In this experiment the lattice parameter a and Debye temperature of 6 crystals of the NiAs type were computed with PBEsol, and CP2K 2026.2 was used for all runs. The table collects the results.

| crystal | a (Å) | elastic Debye temperature (K) |
|---|---|---|
| TaC | 3.1039 | 534 |
| SiGe | 3.8141 | 311 |
| HfN | 3.1204 | 526 |
| GeTe | 4.1672 | 241 |
| PtSb | 4.2291 | 211 |
| AlN | 2.8498 | 1087 |

The ranking by lattice parameter a is the ranking by Debye temperature turned upside down. The highest Debye temperature in this set belongs to AlN (1087 K) and the lowest to PtSb (211 K).